# Data set: crystals that contain oxygen and their elastic constant C12, electronic permittivity and elastic constant C33

We consider 8 crystals that contain oxygen. For each of them, elastic constant C12, electronic permittivity and elastic constant C33 were calculated with PBEsol, using VASP.

| crystal | C12 (GPa) | electronic relative permittivity | C33 (GPa) |
|---|---|---|---|
| ScInAg2O4 (P-3m1) | 71.2 | 5.879 | 338 |
| CaZn3O4 (R-3m) | 132.5 | 5.001 | 263 |
| HfZn2SnO6 (R3) | 148.3 | 4.683 | 253 |
| ScAl3O6 (R3) | 171.9 | 3.754 | 355 |
| Mg3ZnGe2O8 (P-3m1) | 97.2 | 3.443 | 327 |
| NaSbO3 (R-3) | 93.9 | 3.307 | 88 |
| Li3NbO4 (I-42m) | 53.3 | 3.234 | 86 |
| Cs2CdS2O6 (R-3m) | 43.6 | 3.193 | 31 |

Of all the crystals, ScAl3O6 has the highest elastic constant C33, with 355 GPa. At the other end stands Cs2CdS2O6, with 31 GPa. Compare any two crystals in the table. In most cases, the one with the higher electronic permittivity also has the higher elastic constant C33. An example against the trend is CaZn3O4 compared with ScAl3O6. With 5.001 against 3.754, CaZn3O4 has the higher electronic permittivity. Its elastic constant C33, however, is lower: 263 GPa against 355 GPa.